The table lists the band gaps of 11 crystals of space group R3m, calculated with PBE+U in Quantum ESPRESSO. Geometries were taken from a prior relaxation with PBE. The mean atomic mass is taken from the formula rather than from the calculations.

```
crystal,band gap (eV),mean atomic mass (u)
TiSnPb2O6,2.539,67.70
MgZnO2,1.776,30.42
Mg2ZnGeO4,1.755,31.33
Mg2ZnCdO4,1.539,36.30
MgZn3HgS5,0.927,58.13
MgCoO2,0.923,28.81
Zn2TeSe,0.528,84.33
Zn4TeSeS2,0.277,66.53
Cd2TeSe,0.153,107.85
Hg4TeSeS2,0.000,134.13
Hg2TeSe,0.000,151.94
```

The band gap and the mean atomic mass tend to move in opposite directions: a larger band gap usually goes with a lower mean atomic mass. Compare TiSnPb2O6 and MgCoO2: the band gap is 2.539 eV for TiSnPb2O6 and 0.923 eV for MgCoO2, while the mean atomic mass is 67.70 u and 28.81 u. So the crystal with the larger band gap here has the higher mean atomic mass. The band gap decreases steadily in the series Zn2TeSe 0.528 eV, Cd2TeSe 0.153 eV, Hg2TeSe 0.000 eV.